This table presents the defect formation energy, maximum shift of a host atom and outward shift of the neighbours of 11 indium vacancies. The values were computed with PET-MAD-S 1.6 using UPET.

| crystal | crystal structure | defect | defect formation energy (eV) | max. shift of a host atom (Å) | mean outward shift of neighbours (Å) |
|---|---|---|---|---|---|
| AlInSbAs | R3m | In vacancy, cell of 27 atoms | 1.7 | 0.578 | −0.4 |
| AlGaIn2Sb2As2 | Pmm2 | In vacancy, cell of 31 atoms | 2.4 | 0.557 | −0.3 |
| InAgTeSe | I2_12_12_1 | In vacancy, cell of 31 atoms | 3.1 | 0.557 | −0.3 |
| In7Pt3 | Im-3m | In vacancy (7-fold site), cell of 39 atoms | 1.5 | 0.346 | −0.1 |
| AlIn4As4P | Cm | In vacancy (site 1 of 4), cell of 29 atoms | 3.9 | 0.326 | −0.3 |
| YInN2 | P4/mmm | In vacancy, cell of 31 atoms | 4.2 | 0.223 | 0.2 |
| In4SbAs2P | Amm2 | In vacancy (next to 2 As and 2 P), cell of 31 atoms | 3.7 | 0.218 | −0.1 |
| YIn3N4 | Pm-3m | In vacancy, cell of 31 atoms | 4.4 | 0.197 | 0.2 |
| La3In | Cu3Au type | In vacancy, cell of 31 atoms | 2.3 | 0.156 | 0.2 |
| Al5In | C2/m | In vacancy, cell of 35 atoms | 0.1 | 0.142 | −0.1 |
| Ta6In5 | P6_3/mmc | In vacancy (next to 9 Ta), cell of 43 atoms | 3.4 | 0.128 | 0.0 |

A larger outward shift of the neighbours is usually accompanied by a smaller maximum shift of a host atom in this table. An exception is the In vacancy in YInN2 compared with the In vacancy in Al5In. Its outward shift of the neighbours is larger: 0.2 Å versus −0.1 Å. Its maximum shift of a host atom is larger: 0.223 Å versus 0.142 Å. The same irregularity appears in the comparison of the In vacancy in YIn3N4 with the In vacancy in Ta6In5, where the In vacancy in YIn3N4 combines the larger outward shift of the neighbours (0.2 Å, against 0.0 Å) with a maximum shift of a host atom that is larger (0.197 Å, against 0.128 Å). The maximum shift of a host atom ranges from 0.128 Å for the In vacancy in Ta6In5 to 0.578 Å for the In vacancy in AlInSbAs. Those 3 crystals in the table that contain antimony average 0.451 Å in maximum shift of a host atom, while the others average 0.259 Å. All defects considered are neutral, with energies given for atoms exchanged with the pure elements.